## Calculated longitudinal speed of sound, mean nearest-neighbour distance and Poisson's ratio for crystals that contain sodium

The longitudinal speed of sound, mean nearest-neighbour distance and Poisson's ratio of 14 crystals that contain sodium are tabulated below. I obtained them from calculations with SevenNet-l3i5, carried out in SevenNet 0.13.0.

```json
[
  {"crystal": "NaLi3B4O8", "structure": "P1", "longitudinal speed of sound (km/s)": 6.37, "mean nearest-neighbour distance (Å)": 1.530, "Poisson's ratio": 0.298},
  {"crystal": "NaReO4", "structure": "I4_1/a", "longitudinal speed of sound (km/s)": 2.70, "mean nearest-neighbour distance (Å)": 1.893, "Poisson's ratio": 0.315},
  {"crystal": "Na2TeO4", "structure": "Fddd", "longitudinal speed of sound (km/s)": 3.62, "mean nearest-neighbour distance (Å)": 1.988, "Poisson's ratio": 0.305},
  {"crystal": "Na3Ga2In3N6", "structure": "P-6", "longitudinal speed of sound (km/s)": 4.58, "mean nearest-neighbour distance (Å)": 2.050, "Poisson's ratio": 0.291},
  {"crystal": "NaAlO2", "structure": "R-3m", "longitudinal speed of sound (km/s)": 8.59, "mean nearest-neighbour distance (Å)": 2.059, "Poisson's ratio": 0.244},
  {"crystal": "Na2TaNbO6", "structure": "R-3", "longitudinal speed of sound (km/s)": 6.00, "mean nearest-neighbour distance (Å)": 2.086, "Poisson's ratio": 0.315},
  {"crystal": "NaLiTa2O6", "structure": "Cmmm", "longitudinal speed of sound (km/s)": 6.32, "mean nearest-neighbour distance (Å)": 2.087, "Poisson's ratio": 0.207},
  {"crystal": "Na3Ta2SbO9", "structure": "P-3m1", "longitudinal speed of sound (km/s)": 7.25, "mean nearest-neighbour distance (Å)": 2.149, "Poisson's ratio": 0.266},
  {"crystal": "Na2TaNbO6", "structure": "P4/mmm", "longitudinal speed of sound (km/s)": 7.67, "mean nearest-neighbour distance (Å)": 2.161, "Poisson's ratio": 0.275},
  {"crystal": "BaNaZrTaO6", "structure": "F-43m", "longitudinal speed of sound (km/s)": 6.64, "mean nearest-neighbour distance (Å)": 2.202, "Poisson's ratio": 0.289},
  {"crystal": "NaLaHf2O6", "structure": "P4/mmm", "longitudinal speed of sound (km/s)": 6.13, "mean nearest-neighbour distance (Å)": 2.209, "Poisson's ratio": 0.296},
  {"crystal": "KNaZn2F6", "structure": "Fm-3m", "longitudinal speed of sound (km/s)": 5.59, "mean nearest-neighbour distance (Å)": 2.216, "Poisson's ratio": 0.305},
  {"crystal": "Na4SiGeS5O", "structure": "Cm", "longitudinal speed of sound (km/s)": 4.33, "mean nearest-neighbour distance (Å)": 2.243, "Poisson's ratio": 0.327},
  {"crystal": "Na2ZnTe2", "structure": "P2_1/c", "longitudinal speed of sound (km/s)": 2.73, "mean nearest-neighbour distance (Å)": 2.849, "Poisson's ratio": 0.332}
]
```

Sorting the table by Poisson's ratio puts most crystals in roughly the reverse order by longitudinal speed of sound, so a higher Poisson's ratio usually means a lower longitudinal speed of sound. One exception is Na2TaNbO6 (P4/mmm): its Poisson's ratio is higher than that of NaLiTa2O6 (0.275 against 0.207), yet its longitudinal speed of sound is higher (7.67 km/s against 6.32 km/s). The same happens with NaLi3B4O8 and Na3Ga2In3N6. Although NaLi3B4O8 has the higher Poisson's ratio (0.298 versus 0.291), its longitudinal speed of sound is higher: 6.37 km/s against 4.58 km/s for Na3Ga2In3N6.